Calculated with DD-r2SCANH in the unnamed code, the maximum gap near the Fermi level and maximum atomic spin moment of 11 point defects in crystals that contain oxygen are collected in the table below. Relaxation of the crystal structures had been carried out with HSE06 beforehand.

| crystal | crystal structure | defect | max. gap near the Fermi level (eV) | max. spin moment of an atom (μB) |
|---|---|---|---|---|
| Cd5S4O | I-4m2 | P-doped, cell of 30 atoms | 1.3 | 0.46 |
| In2O3 | R-3c | P-doped, cell of 30 atoms | 1.5 | 0.55 |
| MoBi6O12 | R-3 | Ge-doped, cell of 57 atoms | 2.2 | 0.51 |
| LuVO4 | I4_1/amd | 12.5% P | 2.5 | 0.43 |
| ZnGeO3 | R3c | P-doped, cell of 40 atoms | 3.0 | 0.41 |
| Ca2Ga2O5 | Ima2 | P-doped, cell of 36 atoms | 3.2 | 0.40 |
| HfSiO4 | I4_1/amd | Ir-doped, cell of 48 atoms | 3.4 | 0.61 |
| LaVO4 | P2_1/c | Sn-doped, cell of 24 atoms | 3.8 | 0.83 |
| ZrO2 | Pca2_1 | V-doped, cell of 48 atoms | 3.9 | 0.84 |
| Ga2O3 | C2/m | Ni-doped, cell of 30 atoms | 4.4 | 2.16 |
| Al2O3 | Pbcn | Sn-doped, cell of 40 atoms | 4.5 | 0.24 |

Of all entries, Ni-doped Ga2O3 has the largest maximum atomic spin moment at 2.16 μB, while Sn-doped Al2O3 has the smallest at 0.24 μB. There is no evident trend linking maximum atomic spin moment to maximum gap near the Fermi level in the data below.